**Calculated electron affinity and surface energy of films that contain tin**

The values in the table come from LDA calculations in CP2K 2026.2 and give the electron affinity and surface energy of 8 films that contain tin.

| crystal | crystal structure | film | electron affinity (eV) | surface energy (J/m²) |
|---|---|---|---|---|
| SnPb4Se5(010) | R-3m | 4.3 Å | 3.66 | 0.3 |
| PbSnS2(110) | P4/mmm | 8.8 Å | 3.84 | 0.4 |
| TiSnO4(010) | Cmmm | 13.3 Å | 5.78 | 1.0 |
| SnO2(001) | Fd-3m | 11.2 Å | 5.61 | 1.1 |
| Si2Ge2SnC(100) | Imm2 | 3.6 Å | 4.06 | 0.8 |
| SnSe(110) | rock salt | 8.4 Å | 4.18 | 0.4 |
| GeSnS2(010) | Cm | 7.8 Å | 4.02 | 0.3 |
| SnS(010) | Pnma | 6.0 Å | 4.45 | 0.6 |

The electron affinity is largest for TiSnO4(010), at 5.78 eV, and smallest for SnPb4Se5(010), at 3.66 eV. The surface energy and the electron affinity largely go together: a higher surface energy usually comes with a larger electron affinity. Compared with GeSnS2(010), PbSnS2(110) has a higher surface energy, 0.4 J/m² against 0.3 J/m², but an electron affinity that is smaller, 3.84 eV against 4.02 eV.